The table lists 9 crystals that contain gallium with their density of states near the Fermi level and Drude plasma energy, calculated with PBEsol in the unnamed plane-wave code.

\begin{tabular}{lrrr}
\hline
crystal & structure & DOS within 0.2 eV of the Fermi level (states/eV per atom) & Drude plasma energy (eV) \\
\hline
SrGa4 & I4/mmm & 0.21 & 4.7 \\
Ga2Ge & I4/mcm & 0.39 & 8.6 \\
GaAlSb2 & C222 & 0.37 & 7.6 \\
Ga2Cu3 & R-3m & 0.24 & 7.4 \\
LaGa & Cmcm & 0.94 & 2.6 \\
SrAl2Ga2 & P-3m1 & 0.49 & 4.9 \\
AlGa2AsN2 & P3m1 & 0.19 & 3.4 \\
Ga3InN & Pm-3m & 0.46 & 6.0 \\
Ga2Re & P6\_3/mmc & 0.34 & 3.7 \\
\hline
\end{tabular}

No clear relation between the Drude plasma energy and the density of states near the Fermi level is seen in this table. Density of states near the Fermi level: maximum for LaGa (0.94 states/eV per atom), minimum for AlGa2AsN2 (0.19 states/eV per atom).